Computed surface energy and density of states near the Fermi level of selected films that contain cobalt

Listed below are the surface energy and density of states near the Fermi level of 11 films that contain cobalt. All values were obtained from PBEsol calculations in FLEUR MaX-R8.1.

\begin{tabular}{lrrrr}
\hline
crystal & crystal structure & film & surface energy (J/m²) & DOS within 0.2 eV of the Fermi level (states/eV per atom) \\
\hline
Co2Ni(0001) & CdI2 type & 6.0 Å & 2.70 & 1.363 \\
CoNiSi4(101) & P4/mmm & 12.3 Å & 1.55 & 0.257 \\
NbCo3(111) & Cu3Au type & 6.2 Å & 3.01 & 1.766 \\
CoNiPt2(110) & Pmmm & 4.3 Å & 2.08 & 1.548 \\
MnCo2Ge(110) & Heusler & 8.0 Å & 2.21 & 0.717 \\
CoNiSi2(001) & P2\_1 & 13.3 Å & 1.53 & 0.478 \\
CoPdSn2(10-10) & P-3m1 & 13.6 Å & 1.23 & 0.564 \\
Al2CoRu(110) & Heusler & 4.1 Å & 2.57 & 1.304 \\
CoCu2(001) & I4/mmm & 5.5 Å & 1.89 & 0.883 \\
TiCo3(111) & Cu3Au type & 8.2 Å & 2.63 & 1.077 \\
Fe2Co(100) & Fmmm & 7.0 Å & 2.97 & 0.996 \\
\hline
\end{tabular}

The highest density of states near the Fermi level in the table is found for NbCo3(111), with 1.766 states/eV per atom. The lowest density of states near the Fermi level is that of CoNiSi4(101), with 0.257 states/eV per atom. The density of states near the Fermi level tends to increase with the surface energy: crystals whose surface energy is higher mostly have a higher density of states near the Fermi level. Although the surface energy of Fe2Co(100) (2.97 J/m²) is higher than that of CoNiPt2(110) (2.08 J/m²), the density of states near the Fermi level of Fe2Co(100) (0.996 states/eV per atom) is lower than that of CoNiPt2(110) (1.548 states/eV per atom). Likewise, the surface energy of CoNiSi4(101) (1.55 J/m²) is higher than that of CoPdSn2(10-10) (1.23 J/m²), while the density of states near the Fermi level of CoNiSi4(101) (0.257 states/eV per atom) is lower than that of CoPdSn2(10-10) (0.564 states/eV per atom). With surface energy values of 3.01 J/m² and 2.97 J/m², NbCo3(111) and Fe2Co(100) are nearly identical in this respect, yet their density of states near the Fermi level values, 1.766 states/eV per atom and 0.996 states/eV per atom, differ clearly.